**Calculated formation energy and volume per atom for crystals of space group Pm**

For 18 crystals of space group Pm, the table gives the formation energy and volume per atom calculated with r2SCAN+D3(BJ) in GPAW 26.7.0.

```
crystal,formation energy (eV/atom),volume per atom (Å³)
WAsI,0.159,23.7
ReWMo2P4I4,-0.021,22.5
W2Te3Se,-0.225,24.7
WMo3Te7S,-0.305,24.7
Sn2TeSe2S,-0.385,27.1
Pt4Se7S,-0.446,20.6
TaPtTe2Se2,-0.481,24.6
ReMo3Te4S4,-0.507,21.2
Ga2TeSe,-0.543,27.4
Al6Ga2Te3Se5,-0.622,27.2
TiTeSe2,-0.827,23.1
NbWSe2S2,-0.974,19.9
ZrSnSe2S2,-1.065,24.6
ZrTeSe2,-1.089,25.8
Hf2Sn2Se3S5,-1.103,24.1
Ti2WMoS8,-1.219,18.3
ZrTeS2,-1.222,23.9
Hf2TeSeS2,-1.576,25.3
```

For this set of crystals, formation energy and volume per atom vary without any clear connection. The formation energy of Ti2WMoS8 is -1.219 eV/atom, close to the -1.222 eV/atom of ZrTeS2, yet the volume per atom is 18.3 Å³ against 23.9 Å³. It remains open from these calculations whether each crystal can be made. Several of them exist only on paper.